The volume per atom and density of 16 crystals of space group Amm2 that contain germanium were calculated with PET-OMAD-S, using UPET, and are collected in the table.

| crystal | volume per atom (Å³) | density (g/cm³) |
|---|---|---|
| Si15Ge | 20.2 | 2.54 |
| Ba2Ge5Sn | 25.7 | 6.10 |
| HfGeO3 | 13.6 | 7.28 |
| MgScGe2 | 18.8 | 4.74 |
| Pd5IrSi2Ge | 14.3 | 11.04 |
| Ge7Sn | 24.2 | 5.37 |
| HfTiGe2 | 17.0 | 9.09 |
| TaMoSi3Ge | 14.2 | 8.44 |
| Li8SiGeO8 | 9.2 | 2.84 |
| CdGeP2 | 22.6 | 4.53 |
| SiGe7 | 22.4 | 4.98 |
| Si4GeC3 | 12.6 | 3.64 |
| PdPt5SiGe2 | 14.8 | 15.65 |
| NiPt2Ge2 | 14.9 | 13.25 |
| Si4Ge3C | 18.0 | 3.94 |
| La2SiGe | 25.7 | 6.12 |

PdPt5SiGe2 has the highest density in the table (15.65 g/cm³) and Si15Ge the lowest (2.54 g/cm³). No consistent trend connects the volume per atom with the density in the table. Density in g/cm³ is 1.6605 times the ratio of the mean atomic mass, in u, to the volume per atom, in Å³.